**Ionisation energy and band gap of films that contain oxygen**

Table entries give the ionisation energy and band gap for 8 films that contain oxygen. These values come from r2SCAN calculations carried out in the unnamed code. The geometries used here come from an earlier relaxation with PBE.

| crystal | crystal structure | film | ionisation energy (eV) | band gap (eV) |
|---|---|---|---|---|
| V2Cd2O7(110) | C2/m | 5.5 Å | 7.58 | 2.938 |
| CaTiTeO2(11-20) | P3m1 | 3.7 Å | 4.95 | 1.879 |
| MgCoO2(100) | Pmn2_1 | 9.8 Å | 4.17 | 0.954 |
| SrTiO3(100) | I4/mcm | 11.1 Å | 6.48 | 2.894 |
| SrCaTi2O6(100) | I-42m | 10.9 Å | 6.50 | 2.974 |
| Mg2ZnO3(001) | Immm | 9.1 Å | 4.57 | 1.887 |
| TiVO4(100) | Pmn2_1 | 5.8 Å | 5.01 | 0.263 |
| NaNbO3(10-11) | R-3 | 17.9 Å | 6.84 | 4.268 |

Crystals with a larger band gap tend to have a higher ionisation energy as well. Mg2ZnO3(001) and TiVO4(100) run against this tendency. Mg2ZnO3(001) has the larger band gap (1.887 eV against 0.263 eV), yet its ionisation energy is lower (4.57 eV against 5.01 eV). The ionisation energy ranges from 4.17 eV for MgCoO2(100) to 7.58 eV for V2Cd2O7(110).